Here are 7 crystals of two elements with their density of states near the Fermi level and formation energy, calculated with PBE using VASP 6.6.1. The average atomic mass column needs no calculation beyond the formula itself.

\begin{tabular}{lrrrr}
\hline
crystal & structure & mean atomic mass (u) & DOS within 0.2 eV of the Fermi level (states/eV per atom) & formation energy (eV/atom) \\
\hline
LaTm & WC type & 154 & 4.6 & 0.02 \\
Pt3Ru5 & Pmm2 & 136 & 1.2 & 0.05 \\
CuMo & R-3m & 80 & 0.8 & 0.34 \\
CaTl3 & Cu3Au type & 163 & 0.6 & -0.23 \\
InTl & Imma & 160 & 0.6 & 0.02 \\
Al5Ni2 & R-3m & 36 & 0.4 & -0.27 \\
Ge7Sn3 & R3m & 86 & 0.1 & 0.07 \\
\hline
\end{tabular}

Between the formation energy and the mean atomic mass there is no clear connection in these results. The highest formation energy belongs to CuMo (0.34 eV/atom), while Al5Ni2 has the lowest (-0.27 eV/atom).